Computed shear modulus, volume per atom and Debye temperature of crystals of four elements

For 10 crystals of four elements, the table gives the shear modulus, volume per atom and Debye temperature, as calculated with PET-OMat-S in UPET 0.3.1.

```json
[
  {"crystal": "Al4GaB7N12 (P3m1)", "shear modulus (GPa)": 164, "volume per atom (Å³)": 8.0, "elastic Debye temperature (K)": 1105},
  {"crystal": "Co3NiRuSi10 (Cm)", "shear modulus (GPa)": 53, "volume per atom (Å³)": 13.4, "elastic Debye temperature (K)": 456},
  {"crystal": "Ca6BiSbN2 (Fm-3m)", "shear modulus (GPa)": 48, "volume per atom (Å³)": 23.5, "elastic Debye temperature (K)": 384},
  {"crystal": "Al3SbAsP (C222_1)", "shear modulus (GPa)": 36, "volume per atom (Å³)": 24.6, "elastic Debye temperature (K)": 365},
  {"crystal": "Zn4CdSe3S2 (R3m)", "shear modulus (GPa)": 26, "volume per atom (Å³)": 23.4, "elastic Debye temperature (K)": 269},
  {"crystal": "KLiMnS2 (I-4m2)", "shear modulus (GPa)": 11, "volume per atom (Å³)": 22.0, "elastic Debye temperature (K)": 246},
  {"crystal": "Mg3Hg2Se3S2 (R3m)", "shear modulus (GPa)": 16, "volume per atom (Å³)": 26.9, "elastic Debye temperature (K)": 204},
  {"crystal": "GaIn3BiAs3 (Amm2)", "shear modulus (GPa)": 19, "volume per atom (Å³)": 30.7, "elastic Debye temperature (K)": 194},
  {"crystal": "Ba2SnPbS4 (P2_1)", "shear modulus (GPa)": 14, "volume per atom (Å³)": 31.6, "elastic Debye temperature (K)": 176},
  {"crystal": "CdPbSeS (Cm)", "shear modulus (GPa)": 6, "volume per atom (Å³)": 30.4, "elastic Debye temperature (K)": 109}
]
```

Crystals with a higher Debye temperature mostly have a smaller volume per atom. An exception: the Debye temperature of Ca6BiSbN2 is higher than that of KLiMnS2 (384 K against 246 K), but its volume per atom is larger (23.5 Å³ against 22.0 Å³).

Of the crystals, 5 contain sulfur. Their mean volume per atom is 26.9 Å³, against 20.0 Å³ for the others. Range of the volume per atom: from 8.0 Å³ for Al4GaB7N12 to 31.6 Å³ for Ba2SnPbS4.